### Project table of sulfur-doped crystals that contain nitrogen with density of states near the Fermi level, change in volume per atom and distance to the site's neighbours

What follows are 18 sulfur-doped crystals that contain nitrogen with their density of states near the Fermi level, change in volume per atom and distance to the site's neighbours. Every value comes from our own PBEsol calculations in the unnamed code.

| crystal | crystal structure | defect | DOS within 0.4 eV of the Fermi level (states/eV per atom) | change in volume (%) | mean distance to neighbours (Å) |
|---|---|---|---|---|---|
| Ga2AsN | R3m | S-doped, cell of 28 atoms | 0.12 | -0.3 | 2.36 |
| Sn3P2N2 | P2_1/m | S-doped, cell of 28 atoms | 0.13 | 1.2 | 2.77 |
| Nb4WCN4 | P3m1 | S-doped, cell of 40 atoms | 0.19 | 1.8 | 2.33 |
| TaNbN2 | P-6m2 | S-doped, cell of 48 atoms | 0.20 | 2.0 | 2.33 |
| Ta4N5 | I4/m | S-doped, cell of 36 atoms | 0.21 | 2.1 | 2.43 |
| ZrHf7CN7 | Cm | S-doped, cell of 32 atoms | 0.24 | 2.9 | 2.43 |
| Hf5C2N3 | R-3m | S-doped, cell of 30 atoms | 0.25 | 2.5 | 2.47 |
| Zr2CN | Pmmm | S-doped, +3% biaxial strain in the (100) plane, cell of 32 atoms | 0.27 | 1.3 | 2.50 |
| Ti4C3N | Pm-3m | S-doped, cell of 32 atoms | 0.27 | 3.3 | 2.30 |
| ZrHf2Ta3N6 | P3m1 | S-doped, cell of 48 atoms | 0.30 | 2.0 | 2.37 |
| Zr3C2N | P-31m | S-doped, cell of 36 atoms | 0.35 | 2.0 | 2.49 |
| ZrHf2TiN4 | C2/m | S-doped, cell of 32 atoms | 0.37 | 3.0 | 2.43 |
| TiTaCN | R3m | S-doped, cell of 28 atoms | 0.38 | 3.3 | 2.40 |
| TiN | rock salt | S-doped, cell of 32 atoms | 0.40 | 3.8 | 2.31 |
| Hf8CN4 | R-3m | S-doped, cell of 26 atoms | 0.44 | 2.8 | 2.39 |
| Sr3MnN3 | P6_3/m | S-doped, cell of 28 atoms | 0.50 | 3.9 | 2.13 |
| HfTi7N4 | Amm2 | S-doped, cell of 24 atoms | 0.51 | 4.2 | 2.26 |
| MoN | WC type | S-doped, cell of 36 atoms | 0.53 | 2.5 | 2.30 |

No crystal in the table has a density of states near the Fermi level above that of S-doped MoN (0.53 states/eV per atom) or below that of S-doped Ga2AsN (0.12 states/eV per atom). There is a rough trend in the table: a higher density of states near the Fermi level mostly comes with a larger change in volume per atom. Take S-doped Zr3C2N (density of states near the Fermi level 0.35 states/eV per atom, change in volume per atom 2.0 %) and S-doped ZrHf7CN7 (density of states near the Fermi level 0.24 states/eV per atom, change in volume per atom 2.9 %). The first has the higher density of states near the Fermi level, but its change in volume per atom is smaller, which goes against the trend. We see the same kind of break with S-doped MoN and S-doped Ti4C3N too. For density of states near the Fermi level, S-doped MoN has 0.53 states/eV per atom and S-doped Ti4C3N has 0.27 states/eV per atom, so the density of states near the Fermi level of S-doped MoN is higher. For change in volume per atom, however, S-doped MoN has 2.5 % and S-doped Ti4C3N has 3.3 %, which means the change in volume per atom of S-doped MoN is smaller.